# Calculated minimum direct gaps for crystals of space group Amm2 that contain chlorine

The 9 crystals of space group Amm2 that contain chlorine in the table come with their minimum direct gaps. These are HSE06@PBE results from GPAW. We did not relax the structures again here. They had already been relaxed with PBEsol. The mean atomic mass is not a calculated result. It follows from the formula.

| crystal | mean atomic mass (u) | minimum direct gap (eV) |
|---|---|---|
| Cs2SnPbBr5Cl | 103 | 1.265 |
| Cs2BaSnBr5Cl | 96 | 2.556 |
| Tl2BrCl | 131 | 2.605 |
| Ag2BrCl | 83 | 2.743 |
| Ag5PS4Cl2 | 64 | 2.907 |
| NaAgCl2 | 50 | 3.648 |
| Li5PS4Cl2 | 22 | 3.878 |
| NaLiCl2 | 25 | 6.405 |
| NaLiB2Cl8 | 28 | 7.137 |

The minimum direct gap ranges from 1.265 eV for Cs2SnPbBr5Cl to 7.137 eV for NaLiB2Cl8. Crystals with a higher mean atomic mass mostly have a smaller minimum direct gap. An example against the trend: NaLiB2Cl8 has a mean atomic mass of 28 u, Li5PS4Cl2 one of 22 u. The minimum direct gap of NaLiB2Cl8 is 7.137 eV, which is larger than 3.878 eV for Li5PS4Cl2.